This entry records calculated maximum gap near the Fermi level and distance to the site's neighbours for 11 point defects in crystals that contain oxygen. All values were obtained with PBEsol as implemented in Quantum ESPRESSO 7.5.

| crystal | crystal structure | defect | max. gap near the Fermi level (eV) | mean distance to neighbours (Å) |
|---|---|---|---|---|
| IClO | R-3 | N-doped, cell of 36 atoms | 0.9 | 1.96 |
| BaPbO3 | I4/mcm | 16.7% F | 0.3 | 2.39 |
| MgTiO3 | R-3 | 16.7% P | 0.9 | 2.55 |
| YAlO3 | R32 | 16.7% N | 2.8 | 2.10 |
| CsAu3O2 | P-3m1 | 16.7% Ba | 1.3 | 3.81 |
| Si3GeO8 | Cmmm | Al-doped, cell of 24 atoms | 3.9 | 1.87 |
| WO3 | ReO3 type | 11.1% Ta | 0.9 | 1.95 |
| MnO | R-3m | N-doped, cell of 28 atoms | 0.8 | 2.07 |
| Cu2O | Pn-3m | 25% N | 0.8 | 1.80 |
| Li2MnO2 | P-3m1 | 16.7% N | 0.4 | 2.07 |
| CsO | Immm | Cl-doped, cell of 32 atoms | 1.9 | 3.10 |

Of the crystals in the table, CsAu3O2 with 16.7% Ba has the largest distance to the site's neighbours (3.81 Å) and Cu2O with 25% N the smallest (1.80 Å). Within this set, the distance to the site's neighbours shows no evident dependence on the maximum gap near the Fermi level.